**Table of Young's modulus, bulk modulus and mean nearest-neighbour distance for crystals of space group I-4**

I used VASP with PBEsol to calculate the Young's modulus, bulk modulus and mean nearest-neighbour distance of 9 crystals of space group I-4. The table collects the results.

```
crystal	Young's modulus (GPa)	bulk modulus (GPa)	mean nearest-neighbour distance (Å)
Tl2CdTe4	32.2	24.40	2.84
Al4GaP5	119.5	86.57	2.36
ZnIn2S4	50.8	36.38	2.38
Ga2CuAgSe4	64.2	65.32	2.43
Ga2CdTe4	44.1	30.62	2.66
NaBeAgSnSe4	37.7	46.61	2.40
HfSi4C5	270.4	202.73	1.92
GaAuHg2Te4	44.1	47.83	2.70
In2CdTe4	36.3	26.05	2.81
```

The bulk modulus of HfSi4C5, 202.73 GPa, is the highest in the table, and that of Tl2CdTe4, 24.40 GPa, is the lowest. Where the bulk modulus is higher, the Young's modulus tends to be higher too. I note NaBeAgSnSe4 and Ga2CdTe4 as one departure from the rule. The bulk modulus of NaBeAgSnSe4 (46.61 GPa) is higher than that of Ga2CdTe4 (30.62 GPa), and still its Young's modulus, 37.7 GPa, is lower than 44.1 GPa.